Computed elastic constant C44, longitudinal speed of sound, Debye temperature and band gap for a set of crystals of space group Fm-3m

This table summarises the elastic constant C44, longitudinal speed of sound, Debye temperature and band gap of 9 crystals of space group Fm-3m. Each value comes from a PBEsol calculation run in GPAW.

| crystal | C44 (GPa) | longitudinal speed of sound (km/s) | elastic Debye temperature (K) | band gap (eV) |
|---|---|---|---|---|
| Ba2YNbO6 | 69.6 | 6.497 | 497.2 | 3.008 |
| Li3As | 58.8 | 5.547 | 469.9 | 1.152 |
| Sr2YFeO6 | 45.5 | 6.654 | 490.1 | 0.188 |
| BaCa3 | 15.6 | 3.329 | 176.9 | 0.000 |
| HfTiCl6 | 14.4 | 5.007 | 306.0 | 0.000 |
| Cs2NaYCl6 | 9.1 | 3.375 | 202.1 | 5.035 |
| Cs2ZrI6 | 7.9 | 1.996 | 105.8 | 1.651 |
| Cs2CdPbCl6 | 7.4 | 3.268 | 173.8 | 2.289 |
| Cs2NiF6 | 6.3 | 2.576 | 158.6 | 1.695 |

The mean band gap is 2.667 eV among the 4 crystals that contain caesium and 0.870 eV among the rest. No clear trend links the elastic constant C44 to the band gap across this set.